We computed band gaps with r2SCAN0 in VASP 6.6.1 for 10 crystals that contain oxygen, and the table gives the results. The structures used here had already been relaxed with PBEsol. The formula alone gives the mean atomic mass, so that column does not depend on the calculations.

```
crystal,structure,band gap (eV),mean atomic mass (u)
TiSnO4,I4_1/amd,5.6,38.4
ZrO2,Pca2_1,6.7,41.1
SrHf2SnO6,P4/mmm,5.2,65.9
CaTiO3,Pnma,5.0,27.2
Sc2GaInO6,P-3m1,4.9,37.0
TiO2,P3_221,6.1,26.6
Na2TaNbO6,P4/m,4.4,41.6
TiSiO4,I4_1md,4.5,23.3
Ce2SnO6,P-3m1,4.0,55.0
Mg4Ta2O9,P-3c1,7.0,40.2
```

Knowing the band gap of a crystal here tells you little about its mean atomic mass. The largest band gap in the table belongs to Mg4Ta2O9 (7.0 eV), the smallest to Ce2SnO6 (4.0 eV).